Calculations with PBEsol in VASP 6.6.1 give the band gap, density and volume per atom of 10 crystals that contain scandium. The table collects the results. Unlike the other columns, the mean atomic mass requires no calculation. The formula determines it.

```
crystal,band gap (eV),mean atomic mass (u),density (g/cm³),volume per atom (Å³)
Sc5GaN6 (P4/mmm),0.0,31.5,4.8,10.95
Sc3GaN4 (Cm),1.2,32.6,4.2,12.73
Y2Sc3Al2N7 (R3m),0.0,33.2,4.9,11.25
Mg2ScCuS4 (Pmm2),0.7,35.7,2.8,21.52
MgSc2PbO6 (Imm2),0.5,41.7,5.7,12.13
ScCuSn2O6 (Pmm2),0.0,44.2,6.0,12.19
Sc2CdS4 (spinel),0.8,47.2,3.6,21.75
KScHf2O6 (I-42m),3.2,53.7,7.2,12.42
ScNbAl2Sb2 (Amm2),0.0,72.6,6.2,19.29
YScGaAu (F-43m),0.0,100.1,8.1,20.65
```

At the top of the range lies YScGaAu, with a density of 8.1 g/cm³. At the bottom lies Mg2ScCuS4, with 2.8 g/cm³. A trend is visible. Crystals with a higher mean atomic mass mostly show a higher density. Not every pair follows this. Mg2ScCuS4 has a mean atomic mass of 35.7 u, and Sc5GaN6 one of 31.5 u. The density of Mg2ScCuS4 is lower, however, at 2.8 g/cm³ compared with 4.8 g/cm³. Why is Mg2ScCuS4 less dense than Sc5GaN6, when its atoms are heavier? The answer lies in the volume per atom, 21.52 Å³ for Mg2ScCuS4 and 10.95 Å³ for Sc5GaN6. Density is mean atomic mass divided by this volume. Sc2CdS4 and Y2Sc3Al2N7 also run against the tendency. With 47.2 u, the mean atomic mass of Sc2CdS4 is higher than the 33.2 u of Y2Sc3Al2N7. The density of Sc2CdS4, at 3.6 g/cm³, is lower than that of Y2Sc3Al2N7, at 4.9 g/cm³. Sc2CdS4 is less dense than Y2Sc3Al2N7 despite heavier atoms. Its volume per atom is 21.75 Å³, whereas that of Y2Sc3Al2N7 is 11.25 Å³. The greater volume explains the lower density.